Computed band gap, ionisation energy and electron affinity for a set of sheets that contain sulfur

The table below lists the band gap, ionisation energy and electron affinity of 8 sheets that contain sulfur, calculated with PBE in Quantum ESPRESSO. Prior to these calculations, all structures were relaxed with PBE+D3(BJ).

```
crystal                       form  band gap (eV)  ionisation energy (eV)  electron affinity (eV)
WS2                   single layer           1.92                    5.68                   3.755
MoS2        turned 180°, S over Mo           1.21                    5.43                   4.220
Hf3Te2SeS3            single layer           0.16                    4.88                   4.726
MoSeS                     4 layers           0.66                    5.33                   4.663
HfSeS                 single layer           0.78                    5.74                   4.960
PtS2                  single layer           1.81                    6.35                   4.543
HfS2                      3 layers           1.16                    6.35                   5.190
Hf2TiS6                   2 layers           0.52                    6.13                   5.613
```

Crystals with a larger band gap tend to have a smaller electron affinity, although the trend is not without exceptions. HfS2 and Hf3Te2SeS3 go against this tendency. HfS2 has the larger band gap of the two (1.16 eV against 0.16 eV). Yet its electron affinity is larger: 5.190 eV against 4.726 eV. Averaged over the 3 crystals that contain selenium, the band gap is 0.53 eV. The remaining crystals average 1.32 eV.